Computed minimum direct gap and electron affinity for films with (11-20) faces

The following 7 films with (11-20) faces are shown with minimum direct gap and electron affinity. The calculations used HSE06 and were run in VASP 6.6.1. All calculations start from structures relaxed with PBE.

```
crystal	crystal structure	film	minimum direct gap (eV)	electron affinity (eV)
Na3BrCl2(11-20)	P-6m2	8.0 Å	5.43	2.060
ZnSe(11-20)	wurtzite	10.1 Å	2.97	3.481
AlInP2(11-20)	R3m	16.2 Å	2.29	3.889
ZnTe(11-20)	wurtzite	8.7 Å	2.86	3.053
Al4AsP3(11-20)	R3m	9.8 Å	1.87	4.428
AlGaSbAs(11-20)	P3m1	4.2 Å	2.33	3.543
Cd2SeS(11-20)	P3m1	6.4 Å	2.77	3.772
```

A larger minimum direct gap goes with a smaller electron affinity in most cases here. Compare ZnSe(11-20) and ZnTe(11-20). The minimum direct gap is larger for ZnSe(11-20) (2.97 eV) than for ZnTe(11-20) (2.86 eV). The electron affinity is larger for ZnSe(11-20) (3.481 eV) than for ZnTe(11-20) (3.053 eV). Averaged over the 3 crystals that contain aluminium, the minimum direct gap is 2.16 eV. For the others it is 3.51 eV.